I calculated the minimum direct gaps for 7 crystals that contain germanium with LAK, using VASP, and put the results in the table below. The structures themselves come from an earlier relaxation with rVV10, not with the method used here. The mean atomic mass column comes straight from the formula, not from the calculations.

| crystal | mean atomic mass (u) | minimum direct gap (eV) |
|---|---|---|
| GeSnO2 (Cmc2_1) | 55.8 | 2.64 |
| MgHfGe2O5 (P3m1) | 47.6 | 1.47 |
| Ge2SeS (P2_1/m) | 64.1 | 1.47 |
| GeP (C2/m) | 51.8 | 1.02 |
| GeBi2Te4 (R-3m) | 143.0 | 0.78 |
| Ge4Sn4Te9S3 (P1) | 100.5 | 0.73 |
| ScGe2SbTe5 (P3m1) | 105.6 | 0.31 |

Broadly, the crystals with a higher mean atomic mass are the ones with a smaller minimum direct gap, though there are exceptions. One exception is GeSnO2 compared with MgHfGe2O5: the mean atomic mass of GeSnO2 is higher (55.8 u against 47.6 u), but its minimum direct gap is larger, at 2.64 eV against 1.47 eV.

The mean minimum direct gap is 0.61 eV among the 3 crystals that contain tellurium and 1.65 eV among the remaining ones. Of all the crystals listed, GeSnO2 has the largest minimum direct gap and ScGe2SbTe5 the smallest minimum direct gap: 2.64 eV and 0.31 eV, respectively.